### Computed defect formation energy, maximum shift of a host atom and density of states near the Fermi level for titanium vacancies in crystals that contain silicon

We calculated the defect formation energy, maximum shift of a host atom and density of states near the Fermi level of 17 titanium vacancies in crystals that contain silicon with r2SCAN in the unnamed code, and the results are listed below.

| crystal | crystal structure | defect | defect formation energy (eV) | max. shift of a host atom (Å) | DOS within 0.4 eV of the Fermi level (states/eV per atom) |
|---|---|---|---|---|---|
| Ti10Si3Ge3 | P-62m | Ti vacancy (5-fold site), cell of 31 atoms | 3.323 | 0.08 | 0.66 |
| ZrTi3Si4 | Pm | Ti vacancy (site 3 of 3), cell of 31 atoms | 3.568 | 0.08 | 0.44 |
| Ti8Si7Ge | Pmmm | Ti vacancy (site 2 of 4), cell of 31 atoms | 1.573 | 0.09 | 0.58 |
| Ti2CoNiSi8 | Cmmm | Ti vacancy, cell of 23 atoms | 4.227 | 0.10 | 0.34 |
| HfTi7Si8 | Pm | Ti vacancy (site 6 of 7), cell of 31 atoms | 3.498 | 0.12 | 0.43 |
| LuTiSi | P4/nmm | Ti vacancy, cell of 23 atoms | 2.690 | 0.12 | 0.93 |
| TiPdSi2 | Pmc2_1 | Ti vacancy, cell of 31 atoms | 1.627 | 0.12 | 0.42 |
| TiTaSi2 | P-6m2 | Ti vacancy, cell of 35 atoms | 2.987 | 0.13 | 0.54 |
| TiVSi2 | Pmmm | Ti vacancy, cell of 31 atoms | 2.180 | 0.13 | 0.63 |
| TiTaSi4 | F222 | Ti vacancy, cell of 47 atoms | 4.003 | 0.15 | 0.28 |
| Ti3MoSi4 | Pmmm | Ti vacancy (site 1 of 3), −1.5% biaxial strain in the (010) plane, cell of 31 atoms | 1.614 | 0.16 | 0.54 |
| Zr3Ti3SiGe2 | P-62m | Ti vacancy, cell of 26 atoms | 3.187 | 0.16 | 0.78 |
| TiNbSi4 | Amm2 | Ti vacancy, cell of 29 atoms | 2.182 | 0.17 | 0.29 |
| Ti3WSi8 | Amm2 | Ti vacancy (site 2 of 2), cell of 35 atoms | 2.006 | 0.18 | 0.32 |
| Ti4Si5Ge3 | C2 | Ti vacancy (site 2 of 3), cell of 35 atoms | 3.702 | 0.19 | 0.39 |
| Ti4Si3Ge | P2/m | Ti vacancy (site 1 of 2), cell of 31 atoms | 1.759 | 0.22 | 0.57 |
| TiCoSi | P-62m | Ti vacancy, cell of 26 atoms | 3.274 | 0.35 | 0.63 |

In this table, the maximum shift of a host atom and the density of states near the Fermi level show no clear relation to each other.

The defect energies are for neutral defects, with atoms exchanged with the pure elements.